## Minimum optical phonon frequency, longitudinal speed of sound, transverse speed of sound and volume per atom of crystals that contain mercury: calculated values

The table lists the minimum optical phonon frequency, longitudinal speed of sound, transverse speed of sound and volume per atom of 7 crystals that contain mercury, calculated with Stillinger-Weber in LAMMPS 22 Jul 2025.

| crystal | structure | min. optical phonon at Γ (cm⁻¹) | longitudinal speed of sound (km/s) | transverse speed of sound (km/s) | volume per atom (Å³) |
|---|---|---|---|---|---|
| Hg6TeSe3S2 | P3m1 | 21.8 | 3.100 | 1.50 | 27.9 |
| Cd2HgTe2S | P3m1 | 41.5 | 3.442 | 1.82 | 30.7 |
| Zn4Hg2Te3Se3 | P3m1 | 25.1 | 3.677 | 1.84 | 27.0 |
| ZnCd2HgSe4 | P-4m2 | 54.1 | 3.806 | 2.06 | 26.5 |
| Zn3Hg2S5 | R3m | 38.8 | 4.618 | 2.19 | 21.8 |
| Cd2HgSeS2 | Imm2 | 77.5 | 4.096 | 2.30 | 25.9 |
| Cd4HgS5 | R3m | 44.4 | 4.565 | 2.64 | 24.9 |

Crystals with a higher longitudinal speed of sound mostly showed a smaller volume per atom. The comparison of Cd2HgTe2S with Hg6TeSe3S2 ran counter to this: a longitudinal speed of sound of 3.442 km/s against 3.100 km/s came with a volume per atom of 30.7 Å³ against 27.9 Å³, so the volume per atom of Cd2HgTe2S was larger.

The longitudinal speed of sound ranged from 3.100 km/s for Hg6TeSe3S2 to 4.618 km/s for Zn3Hg2S5. The mean longitudinal speed of sound was 3.406 km/s among the 3 crystals that contain tellurium and 4.271 km/s among the others.